**Crystals of space group I-42d: volume per atom and density**

Below are 6 crystals of space group I-42d. The volume per atom and density in the table come from HSE06 calculations run in the unnamed plane-wave code. The mean atomic mass is not a calculated result. It follows directly from the chemical formula.

| crystal | volume per atom (Å³) | mean atomic mass (u) | density (g/cm³) |
|---|---|---|---|
| SiO2 | 14.956 | 20 | 2.224 |
| SiS2 | 22.339 | 31 | 2.285 |
| GaBAs2 | 17.725 | 58 | 5.396 |
| GeSe2 | 28.111 | 77 | 4.540 |
| CdGeAs2 | 25.301 | 84 | 5.495 |
| AgRuSe2 | 23.502 | 92 | 6.481 |

There is a tendency for the volume per atom to be larger where the mean atomic mass is higher. The trend breaks for AgRuSe2 and GeSe2. Although AgRuSe2 has the higher mean atomic mass of the two (92 u and 77 u), its volume per atom is smaller, at 23.502 Å³ against 28.111 Å³.